This table lists the volume per atom, shear modulus, Poisson's ratio and density of 18 crystals that contain nickel, as calculated with MACE-MPA-0 in MACE.

<table>
<tr><th>crystal</th><th>volume per atom (Å³)</th><th>shear modulus (GPa)</th><th>Poisson's ratio</th><th>density (g/cm³)</th></tr>
<tr><td>ZnFeCo2Ni4 (Pmm2)</td><td>11.365</td><td>83</td><td>0.302</td><td>8.7</td></tr>
<tr><td>NbNiWMo (F-43m)</td><td>15.192</td><td>42</td><td>0.414</td><td>11.8</td></tr>
<tr><td>FeNi2Mo (Pmmm)</td><td>12.296</td><td>86</td><td>0.307</td><td>9.1</td></tr>
<tr><td>Fe2NiIr (P3m1)</td><td>12.767</td><td>61</td><td>0.354</td><td>11.8</td></tr>
<tr><td>ScNiP (half-Heusler)</td><td>15.020</td><td>68</td><td>0.290</td><td>5.0</td></tr>
<tr><td>TiFe3NiPt (Amm2)</td><td>12.982</td><td>61</td><td>0.343</td><td>10.0</td></tr>
<tr><td>LaCo3Ni2 (Cmmm)</td><td>14.523</td><td>46</td><td>0.338</td><td>8.3</td></tr>
<tr><td>TaCo8NiMo2 (Pmm2)</td><td>11.794</td><td>123</td><td>0.274</td><td>10.6</td></tr>
<tr><td>Zn2GaNi3 (P4/mmm)</td><td>12.219</td><td>43</td><td>0.365</td><td>8.5</td></tr>
<tr><td>SmFeNiSn2 (I-4m2)</td><td>20.569</td><td>13</td><td>0.423</td><td>8.1</td></tr>
<tr><td>MnAl2Ni3 (I4/mmm)</td><td>12.188</td><td>53</td><td>0.348</td><td>6.5</td></tr>
<tr><td>Ni2PtRu3Si3 (Amm2)</td><td>12.644</td><td>82</td><td>0.334</td><td>10.2</td></tr>
<tr><td>Al2NiCu2Ag (P4mm)</td><td>13.337</td><td>34</td><td>0.367</td><td>7.2</td></tr>
<tr><td>Fe7NiPt8 (Cmmm)</td><td>14.012</td><td>85</td><td>0.318</td><td>14.9</td></tr>
<tr><td>TiGaNiCu (P4mm)</td><td>13.494</td><td>33</td><td>0.376</td><td>7.4</td></tr>
<tr><td>LiNi2Sn (Heusler)</td><td>13.464</td><td>36</td><td>0.356</td><td>7.5</td></tr>
<tr><td>Cd2Co3Ni3C2 (P4mm)</td><td>11.380</td><td>69</td><td>0.321</td><td>8.8</td></tr>
<tr><td>CoNi6Pd (Pmm2)</td><td>11.544</td><td>82</td><td>0.321</td><td>9.3</td></tr>
</table>

As a rule, a higher shear modulus goes with a lower Poisson's ratio in this table, though not in every case. Compared with ScNiP, Fe7NiPt8 has the higher shear modulus (85 GPa against 68 GPa), yet its Poisson's ratio, at 0.318 against 0.290, is higher.

With 123 GPa, TaCo8NiMo2 has the highest shear modulus listed, while SmFeNiSn2 has the lowest at 13 GPa. The 3 crystals that contain molybdenum have a mean shear modulus of 84 GPa, the others one of 57 GPa.

As with all such calculations, the results say nothing about whether every crystal here can be made, and some are only on paper.